This table covers 10 crystals of space group R3m. Their effective hole mass and effective electron mass were calculated with LDA using CP2K. All structures were first relaxed with r2SCAN. Unlike the other columns, the mean atomic mass requires no calculation beyond the formula.

| crystal | hole mass (mₑ) | mean atomic mass (u) | electron mass (mₑ) |
|---|---|---|---|
| Zn2Cd2HgS5 | 0.221 | 71.65 | 0.07 |
| Zn5Te2Se3 | 0.164 | 81.90 | 0.06 |
| Al5B2N7 | 0.935 | 18.18 | 0.38 |
| Al4As3P | 0.269 | 45.46 | 0.36 |
| Mg2Cd3Te5 | 0.220 | 102.38 | 0.08 |
| Al4Cd2S7O | 0.774 | 40.94 | 0.21 |
| AlGa2In2P5 | 0.199 | 55.09 | 0.08 |
| SiC | 0.646 | 20.05 | 0.38 |
| Si7Ge3 | 0.176 | 41.45 | 0.26 |
| ScB4N5 | 0.752 | 15.82 | 2.80 |

In this set the effective electron mass is largest for ScB4N5 (2.80 mₑ) and smallest for Zn5Te2Se3 (0.06 mₑ). In most cases, a crystal whose effective electron mass is larger has a lower mean atomic mass. Compared with Al4Cd2S7O, Al4As3P has a larger effective electron mass, 0.36 mₑ against 0.21 mₑ. Even so, its mean atomic mass of 45.46 u is higher than that of Al4Cd2S7O, 40.94 u.

Calculations of this kind do not show whether all of these crystals can be made, and some exist only on paper.